**Computed outward shift of the neighbours, maximum gap near the Fermi level and defect formation energy across point defects in crystals that contain nitrogen**

This table contains 12 point defects in crystals that contain nitrogen and their outward shift of the neighbours, maximum gap near the Fermi level and defect formation energy, each calculated with LDA in VASP 6.6.1.

```
crystal     crystal structure                                             defect  mean outward shift of neighbours (Å)  max. gap near the Fermi level (eV)  defect formation energy (eV)
AlGa2In3N6               P31m                Ga-on-In antisite, cell of 36 atoms                                 −0.15                                0.78                         −1.44
Si9Ge3N16                  P1         N vacancy (site 8 of 16), cell of 27 atoms                                 −0.09                                2.09                          6.01
Si3Ge3N8                  P-6                Si-on-Ge antisite, cell of 28 atoms                                 −0.08                                3.42                         −2.49
Ga3AlN4                  P3m1  Al-on-Ga antisite (site 3 of 3), cell of 32 atoms                                 −0.04                                2.65                         −1.84
Al5GaN6                    Cm  Ga-on-Al antisite (site 2 of 5), cell of 36 atoms                                  0.04                                3.80                          1.88
YSc4InN6                 Cmmm  In-on-Sc antisite (site 2 of 2), cell of 24 atoms                                  0.06                                0.52                          4.63
Al2InN3                    Cm          N vacancy (site 1 of 6), cell of 35 atoms                                  0.07                                2.41                          3.50
SiGeN2O                    Cc                Ge-on-Si antisite, cell of 30 atoms                                  0.09                                3.80                          2.89
ScAlInN3                 P3m1                       In vacancy, cell of 23 atoms                                  0.09                                1.70                          4.55
ScAl2Ga3N6               P3m1  Sc-on-Al antisite (site 2 of 2), cell of 36 atoms                                  0.14                                2.62                         −0.39
Ga7InN8                  P3m1  In-on-Ga antisite (site 7 of 7), cell of 48 atoms                                  0.16                                0.94                          1.47
ZrSi5N8                   I-4  Zr-on-Si antisite (site 1 of 2), cell of 28 atoms                                  0.26                                2.34                         −0.37
```

Within this set, the outward shift of the neighbours does not follow the defect formation energy in any clear way. Of the crystals listed, the Zr-on-Si antisite in ZrSi5N8 has the largest outward shift of the neighbours (0.26 Å) and the Ga-on-In antisite in AlGa2In3N6 the smallest outward shift of the neighbours (−0.15 Å).

All defects are neutral, and their energies refer to atoms exchanged with the pure elements.